### Lattice parameter a and formation energy of crystals of space group P-4m2 that contain phosphorus, as calculated

What you see in the table are the lattice parameter a and formation energy of 7 crystals of space group P-4m2 that contain phosphorus, calculated with PBE using GPAW. Keep in mind that the mean atomic mass comes from the formula, not from the calculations.

```
crystal    a (Å)  formation energy (eV/atom)  mean atomic mass (u)
Ti4Ni3P8  3.4830                      -0.813                  41.0
Nb4Ni3P8  3.5017                      -0.654                  53.0
Nb4Pd3P8  3.5963                      -0.531                  62.6
Nb4Pt3P8  3.6380                      -0.480                  80.3
Cu2PF     2.9894                      -0.450                  44.3
In4AsP3   4.2493                      -0.251                  78.4
Ni2PCl    3.1117                      -0.236                  46.0
```

In general, a higher mean atomic mass comes with a larger lattice parameter a in this table, with some exceptions. Not every pair fits. For Nb4Pt3P8 the mean atomic mass is 80.3 u and for In4AsP3 it is 78.4 u, so Nb4Pt3P8 is ahead there. Its lattice parameter a, however, is smaller: 3.6380 Å for Nb4Pt3P8, 4.2493 Å for In4AsP3.

Of all the crystals here, In4AsP3 has the largest lattice parameter a, at 4.2493 Å, and Cu2PF has the smallest, at 2.9894 Å. The lattice parameter a increases steadily in Nb4Ni3P8 3.5017 Å, Nb4Pd3P8 3.5963 Å, Nb4Pt3P8 3.6380 Å, where one element steps down its group in the periodic table.